### Density of states near the Fermi level, volume per atom and density of crystals of space group C2/m

For 13 crystals of space group C2/m, the density of states near the Fermi level, volume per atom and density were calculated with PBEsol, using GPAW 26.7.0. The results are gathered in the table below. The mean atomic mass follows from the formula alone, so it is not among the calculated results.

```
crystal,DOS within 0.2 eV of the Fermi level (states/eV per atom),mean atomic mass (u),volume per atom (Å³),density (g/cm³)
WN,0.21,98.92,10.7,15.374
TiTa2NbC4,0.32,68.84,10.7,10.647
MnCoNi2,1.35,57.81,10.8,8.919
Al5CoNi2Pt2,0.42,70.14,12.8,9.091
Al3Pt,0.33,69.01,15.3,7.505
V2CoSe4,0.73,68.10,16.1,7.029
ZnGa4Ni,0.32,67.16,16.2,6.870
Ta3W4,0.55,182.60,16.4,18.510
Mn2Au5,0.34,156.39,16.4,15.846
Al5Ga,0.40,34.11,16.4,3.445
Al2Ga,0.39,41.23,16.7,4.102
NbMo2Se4,0.56,85.81,18.3,7.804
SrLaGa8,0.30,78.43,20.5,6.352
```

The density of states near the Fermi level of MnCoNi2, 1.35 states/eV per atom, is the highest in the table, while that of WN, 0.21 states/eV per atom, is the lowest. In this table the mean atomic mass and the density of states near the Fermi level show no clear relation to each other. The 3 crystals that contain cobalt have a mean density of states near the Fermi level of 0.83 states/eV per atom, while the others average 0.37 states/eV per atom.